The density and effective electron mass listed here for 19 crystals that contain lithium are calculated values (r2SCAN, VASP).

<table>
<tr><th>crystal</th><th>structure</th><th>density (g/cm³)</th><th>electron mass (mₑ)</th></tr>
<tr><td>LiAl2AgO4</td><td>P-6m2</td><td>4.665</td><td>0.651</td></tr>
<tr><td>LiInC</td><td>half-Heusler</td><td>5.720</td><td>0.039</td></tr>
<tr><td>Sr2LiReO6</td><td>Fm-3m</td><td>6.345</td><td>0.955</td></tr>
<tr><td>LiGaSe2</td><td>I-42d</td><td>4.174</td><td>0.282</td></tr>
<tr><td>Li2SnTe3</td><td>Cc</td><td>4.355</td><td>0.591</td></tr>
<tr><td>Rb2Li2SeS</td><td>P2_1/m</td><td>3.273</td><td>0.320</td></tr>
<tr><td>K3LiBr4</td><td>Pm-3m</td><td>2.778</td><td>0.423</td></tr>
<tr><td>KLi3Br4</td><td>Pm-3m</td><td>3.069</td><td>0.391</td></tr>
<tr><td>Li8GeSnO8</td><td>Amm2</td><td>3.471</td><td>0.614</td></tr>
<tr><td>Li2Se</td><td>antifluorite</td><td>2.871</td><td>0.375</td></tr>
<tr><td>LiBiO3</td><td>R-3</td><td>7.092</td><td>0.391</td></tr>
<tr><td>LiBiI4</td><td>Imma</td><td>5.109</td><td>0.394</td></tr>
<tr><td>Li2TiSiO5</td><td>P4/nmm</td><td>3.116</td><td>2.304</td></tr>
<tr><td>NaLi2LaP2</td><td>P-3m1</td><td>3.451</td><td>0.489</td></tr>
<tr><td>BaLi2O2</td><td>I4_1/amd</td><td>3.842</td><td>0.452</td></tr>
<tr><td>LiAlTe2</td><td>R3m</td><td>4.016</td><td>0.170</td></tr>
<tr><td>LiAsF6</td><td>R-3</td><td>3.617</td><td>1.005</td></tr>
<tr><td>LiScPb2O6</td><td>P-31m</td><td>7.347</td><td>0.341</td></tr>
<tr><td>Li2AlGaTe4</td><td>Pc</td><td>4.287</td><td>0.520</td></tr>
</table>

No pattern connecting density and effective electron mass emerges from this table. Whether each of these crystals can actually be made is not settled by such calculations, and some are purely hypothetical.